Volume per atom and density of crystals that contain magnesium

The following table contains calculated values of volume per atom and density for 13 crystals that contain magnesium. The calculations were carried out in CP2K with LDA. No calculation is needed for the mean atomic mass, since it follows from the formula of each crystal.

| crystal | mean atomic mass (u) | volume per atom (Å³) | density (g/cm³) |
|---|---|---|---|
| MgPbSeS (Pmm2) | 85.6 | 29.230 | 4.865 |
| MgZnAsBr (R3m) | 61.1 | 26.490 | 3.832 |
| MgZn2CdSe3S (Cm) | 67.1 | 23.390 | 4.761 |
| Mg4SiGe (R-3m) | 33.0 | 21.026 | 2.605 |
| Mg2Zn3S5 (R3m) | 40.5 | 20.099 | 3.346 |
| MgAlGa3CdS8 (R3m) | 45.0 | 19.142 | 3.900 |
| MgSn5O6 (P4mm) | 59.5 | 16.854 | 5.861 |
| MgSnO2 (Cm) | 43.8 | 16.528 | 4.396 |
| MgSc2C2 (P-6m2) | 27.6 | 14.853 | 3.091 |
| Mg3ZnO4 (P4mm) | 25.3 | 14.512 | 2.893 |
| Mg2Cd3O5 (Cm) | 46.6 | 14.036 | 5.511 |
| Mg2ZnO3 (P-3m1) | 27.0 | 9.325 | 4.808 |
| Mg4ZnO5 (I4/mmm) | 24.3 | 9.296 | 4.334 |

A larger volume per atom mostly goes with a higher mean atomic mass in this table, but not in every case. An exception to this tendency is formed by Mg4SiGe and Mg2Cd3O5. The volume per atom of Mg4SiGe is larger (21.026 Å³ against 14.036 Å³), yet its mean atomic mass (33.0 u) is lower than that of Mg2Cd3O5 (46.6 u). A further exception is found for Mg2Zn3S5 and MgSn5O6. The larger volume per atom is held by Mg2Zn3S5 (20.099 Å³ against 16.854 Å³), yet its mean atomic mass is lower: 40.5 u compared with 59.5 u for MgSn5O6. When the mean volume per atom is taken separately, 13.425 Å³ is obtained for the 6 crystals that contain oxygen and 22.033 Å³ for the others. Of all crystals in the table, MgPbSeS has the largest volume per atom, 29.230 Å³, while Mg4ZnO5 has the smallest volume per atom, 9.296 Å³.